Calculations with r2SCAN in the unnamed plane-wave code supply the density, band gap and effective electron mass of the 8 crystals that contain fluorine gathered in the following table.

```
crystal      structure  density (g/cm³)  band gap (eV)  electron mass (mₑ)
Li6Si2SnF18         P3             3.36          7.077                1.56
Li6SiSn2F18         P3             3.71          6.608                0.97
Li2PbF6           P321             5.23          4.138                0.96
Li2GeF6           P321             3.60          7.547                0.81
Li2SnF6           P321             4.03          6.444                0.77
Li2SiF6           P321             2.99          9.581                0.66
SrCaF4          P4/mmm             3.81          7.603                0.57
CaF2          fluorite             3.22          8.032                0.56
```

Crystals with a larger band gap mostly have a lower density. Against this tendency, SrCaF4 has a larger band gap than Li6Si2SnF18 (7.603 eV against 7.077 eV) but a higher density (3.81 g/cm³ against 3.36 g/cm³).